We look at 8 crystals that contain barium. Their Poisson's ratio, shear modulus and density were calculated with PET-OMAD-S+D3(BJ). The code was UPET.

| crystal | structure | Poisson's ratio | shear modulus (GPa) | density (g/cm³) |
|---|---|---|---|---|
| BaCl2 | CdI2 type | -0.045 | 30.70 | 3.30 |
| BaTiO3 | cubic perovskite | 0.229 | 117.56 | 6.30 |
| Ba2TiSnO6 | Fm-3m | 0.240 | 104.59 | 6.85 |
| BaHfS3 | P4mm | 0.259 | 47.94 | 5.82 |
| BaNa2S2 | P-3m1 | 0.274 | 21.21 | 3.25 |
| BaSrZnMoO6 | F-43m | 0.306 | 67.81 | 6.40 |
| BaSeS | Cc | 0.391 | 8.33 | 4.78 |
| BaCl2 | fluorite | 0.396 | 7.98 | 3.76 |

Ba2TiSnO6 has the highest density, at 6.85 g/cm³. BaNa2S2 has the lowest, at 3.25 g/cm³. Shear modulus and density tend to go together. Where the shear modulus is higher, the density is usually higher too. The tendency does not hold for BaCl2 (CdI2 type) and BaSeS. The shear modulus is 30.70 GPa for BaCl2 (CdI2 type) and 8.33 GPa for BaSeS. The density is 3.30 g/cm³ for BaCl2 (CdI2 type) and 4.78 g/cm³ for BaSeS, so lower for BaCl2 (CdI2 type). Split the table in two. The 3 crystals that contain oxygen have a mean density of 6.52 g/cm³. The rest have a mean of 4.18 g/cm³.